### Comparing electron affinity, ionisation energy and band gap across films that contain arsenic

The following table covers 9 films that contain arsenic. It shows their calculated electron affinity, ionisation energy and band gap, obtained with LDA in PySCF. A different method, PBE, was used to relax the structures first.

| crystal | crystal structure | film | electron affinity (eV) | ionisation energy (eV) | band gap (eV) |
|---|---|---|---|---|---|
| GaAs(110) | – | 10 Å, As at the surface | 4.23 | 5.0 | 0.78 |
| AlInSbAs(110) | P222_1 | 13.1 Å | 4.30 | 5.1 | 0.79 |
| BAs(110) | zinc blende | 15.3 Å | 4.90 | 5.3 | 0.36 |
| Al5AsP4(11-20) | R3m | 3.9 Å | 4.12 | 6.3 | 2.19 |
| InAs(110) | zinc blende | 8.8 Å | 4.30 | 5.0 | 0.71 |
| Ga5As3P2(110) | – | 10 Å, P at the surface | 4.45 | 5.3 | 0.81 |
| AlIn2As2P(010) | Cm | 8.4 Å | 4.14 | 5.3 | 1.18 |
| AlInAs2(11-20) | R3m | 4.2 Å | 3.94 | 5.7 | 1.72 |
| Ga5Sb2As3(110) | – | 10 Å, Sb at the surface | 4.35 | 4.6 | 0.27 |

The largest band gap in this set belongs to Al5AsP4(11-20), and the smallest band gap belongs to Ga5Sb2As3(110). Their values are 2.19 eV and 0.27 eV. Most crystals with a higher ionisation energy also have a larger band gap. This is a tendency, not a strict rule. Not every pair fits. Compare BAs(110) (ionisation energy 5.3 eV, band gap 0.36 eV) with GaAs(110) (ionisation energy 5.0 eV, band gap 0.78 eV). The ionisation energy is higher for BAs(110), and yet the band gap is smaller. For the band gap, a mean of 1.47 eV holds for the 4 crystals that contain aluminium, and a mean of 0.59 eV for the others.